## Crystals that contain barium, mean nearest-neighbour distance, formation energy and band gap

The mean nearest-neighbour distance, formation energy and band gap in this table come from r2SCAN calculations in VASP 6.6.1 and cover 10 crystals that contain barium. I took the mean atomic mass straight from the formula, not from the calculations.

```
crystal,structure,mean nearest-neighbour distance (Å),formation energy (eV/atom),mean atomic mass (u),band gap (eV)
Ba8S7O,P-3m1,3.0615,-2.363,83.7,2.185
BaAlGa,P-6m2,2.9396,-0.440,78.0,0.000
Ba6GaBiO2,P4/mmm,2.9350,-1.552,113.5,0.000
BaSrPt10,P6/mmm,2.7705,-0.578,181.3,0.000
Ba2SnPbS4,P2_1,2.7468,-1.534,91.1,1.827
BaRh2P2,I4/mmm,2.5528,-1.095,81.0,0.000
BaCaZrHfO6,F-43m,2.2348,-3.605,54.3,3.982
Ba2TiVO6,P4/mmm,2.1415,-3.221,46.9,0.000
Ba2HfTiO6,Amm2,2.1319,-3.601,59.7,3.132
Ba2SrNb2O8,R-3m,2.0085,-3.190,52.0,5.085
```

Ba2TiVO6 and Ba2SrNb2O8 are close in formation energy, at −3.221 eV/atom and −3.190 eV/atom, yet their band gaps are 0.000 eV and 5.085 eV. I see a general tendency for a higher formation energy to go with a smaller band gap. Ba2SnPbS4 does not fit the trend. Compared with Ba2TiVO6, its formation energy is higher (−1.534 eV/atom against −3.221 eV/atom), while its band gap is larger (1.827 eV against 0.000 eV). For the crystals that contain oxygen, 6 in all, the band gap averages 2.397 eV. For the remaining ones it averages 0.457 eV.